Table: Young's modulus, density of states near the Fermi level and elastic constant C44 of crystals with the cubic perovskite structure

This table covers 10 crystals with the cubic perovskite structure. It shows Young's modulus, density of states near the Fermi level and elastic constant C44. These were computed with PBEsol, using Quantum ESPRESSO. The mean atomic mass is not a calculated result. It follows from the formula.

\begin{tabular}{lrrrr}
\hline
crystal & Young's modulus (GPa) & DOS within 0.2 eV of the Fermi level (states/eV per atom) & C44 (GPa) & mean atomic mass (u) \\
\hline
BaWO3 & 259.47 & 0.33 & 78.97 & 73.8 \\
LaCuO3 & 240.03 & 0.22 & 82.54 & 50.1 \\
AlInO3 & 233.28 & 0.25 & 98.42 & 38.0 \\
SrMoO3 & 222.56 & 0.35 & 64.32 & 46.3 \\
BaIrO3 & 183.38 & 0.82 & 76.83 & 75.5 \\
KBiO3 & 167.87 & 0.39 & 50.11 & 59.2 \\
CaTaO3 & 165.84 & 0.23 & 24.31 & 53.8 \\
CaWO3 & 137.57 & 0.32 & 14.61 & 54.4 \\
MgTaO3 & 128.34 & 0.28 & 12.90 & 50.7 \\
ScInO3 & 112.92 & 0.50 & 22.54 & 41.6 \\
\hline
\end{tabular}

Crystals with a higher Young's modulus mostly have a higher elastic constant C44 as well. BaWO3 and AlInO3 are one exception. The Young's modulus of BaWO3 is higher (259.47 GPa against 233.28 GPa). But its elastic constant C44 is lower (78.97 GPa against 98.42 GPa). The highest elastic constant C44 in the table belongs to AlInO3. The lowest belongs to MgTaO3.